Calculated quantities: volume per atom, formation energy and density. Set: 15 crystals of space group Fmm2. Method: PBEsol. Program: VASP. Mean atomic masses are obtained from the formulas, not from the calculations.

```
crystal	volume per atom (Å³)	formation energy (eV/atom)	density (g/cm³)	mean atomic mass (u)
Si3C	15.3	0.24	2.6	24
Si2GeSn	25.3	0.17	4.1	62
NbW2Mo2	15.9	-0.05	13.7	130
In2AuSn2	23.9	-0.05	9.2	133
In2CdSnAs2P2	26.6	-0.14	5.2	84
W3Si2Ge4	14.4	-0.14	11.5	100
Ag3SBr	21.3	-0.16	6.8	87
TiAlW	15.6	-0.16	9.2	86
Hg2Pb2TeSe3	35.1	-0.17	7.0	148
Al2Ni3Cu2Rh	11.8	-0.27	8.1	58
Al3Cu2Rh	13.6	-0.31	6.3	52
Al2GaIn5P8	23.3	-0.31	4.2	59
Ga4TeSeS2	22.6	-0.37	5.0	69
Na3SbAs2I2	29.6	-0.44	4.2	74
ZrSi3O8	20.6	-2.95	2.0	25
```

In general, where the mean atomic mass is higher, the density is higher too. The tendency does not hold for In2CdSnAs2P2 compared with Al2Ni3Cu2Rh. Although the mean atomic mass of In2CdSnAs2P2 is higher (84 u against 58 u), its density, 5.2 g/cm³, is lower than the 8.1 g/cm³ of Al2Ni3Cu2Rh. Density is mean atomic mass divided by volume per atom. For In2CdSnAs2P2 the volume per atom is 26.6 Å³, for Al2Ni3Cu2Rh it is 11.8 Å³. The larger volume makes In2CdSnAs2P2 the less dense of the two, even with its heavier atoms. Mean density: 11.5 g/cm³ for the 3 crystals that contain tungsten, 5.4 g/cm³ for the remaining crystals.